Films that contain oxygen compared by minimum direct gap and electron affinity

For 7 films that contain oxygen we computed the minimum direct gap and electron affinity at the PBE level in VASP. The results are given in the following table.

```json
[
  {"crystal": "MgZnO2(100)", "crystal structure": "Pmmn", "film": "7.6 Å", "minimum direct gap (eV)": 0.5, "electron affinity (eV)": 4.34},
  {"crystal": "Na2LiCo3O6(100)", "crystal structure": "C2/m", "film": "12.6 Å", "minimum direct gap (eV)": 0.6, "electron affinity (eV)": 2.53},
  {"crystal": "In2O3(10-11)", "crystal structure": "R-3c", "film": "4.6 Å", "minimum direct gap (eV)": 1.0, "electron affinity (eV)": 4.82},
  {"crystal": "Ga2O3(001)", "crystal structure": "C2/m", "film": "5.7 Å", "minimum direct gap (eV)": 1.3, "electron affinity (eV)": 5.51},
  {"crystal": "Mg2SnO4(100)", "crystal structure": "Pbam", "film": "7.8 Å", "minimum direct gap (eV)": 1.8, "electron affinity (eV)": 4.85},
  {"crystal": "Li2NbSbO6(11-20)", "crystal structure": "R-3", "film": "7.8 Å", "minimum direct gap (eV)": 2.0, "electron affinity (eV)": 5.00},
  {"crystal": "HfO2(001)", "crystal structure": "–", "film": "8 Å, Hf at the surface", "minimum direct gap (eV)": 3.2, "electron affinity (eV)": 2.04}
]
```

For this set of crystals, knowing the electron affinity tells us little about the minimum direct gap. Looking at the minimum direct gap, HfO2(001) comes out on top with 3.2 eV, and MgZnO2(100) comes last with 0.5 eV.